For 7 point defects in crystals that contain phosphorus we calculated change in volume per atom, distance to the site's neighbours and maximum gap near the Fermi level with PBE, using the unnamed code, and collected the results in the table.

```
crystal	crystal structure	defect	change in volume (%)	mean distance to neighbours (Å)	max. gap near the Fermi level (eV)
GaInAsP	I2_12_12_1	25% Cd	-0.4	2.6098	0.227
AlGa4P5	Imm2	10% C	-4.8	2.0360	1.565
BP	zinc blende	Ga-doped, cell of 54 atoms	2.5	2.2011	1.130
B2PN	P-4m2	12.5% S	-0.2	1.9174	0.540
Ga4In3As2P5	Cm	Se-doped, cell of 28 atoms	1.5	2.6387	0.336
OsAsP	Pmn2_1	S-doped, cell of 24 atoms	-0.5	2.4265	0.530
NaSnP	Cmc2_1	Ge-doped, +1% biaxial strain in the (10-10) plane, cell of 24 atoms	0.8	2.8656	0.396
```

The largest distance to the site's neighbours in the table belongs to Ge-doped NaSnP, at 2.8656 Å. At the other end is B2PN with 12.5% S, with 1.9174 Å. There is a tendency for the maximum gap near the Fermi level to be smaller in crystals whose distance to the site's neighbours is larger.

The tendency does not hold for Ge-doped NaSnP and GaInAsP with 25% Cd. The distance to the site's neighbours of Ge-doped NaSnP is larger, at 2.8656 Å against 2.6098 Å, but its maximum gap near the Fermi level is larger: 0.396 eV against 0.227 eV. For the 3 crystals that contain arsenic, the mean distance to the site's neighbours is 2.5583 Å. For all other crystals it is 2.2550 Å.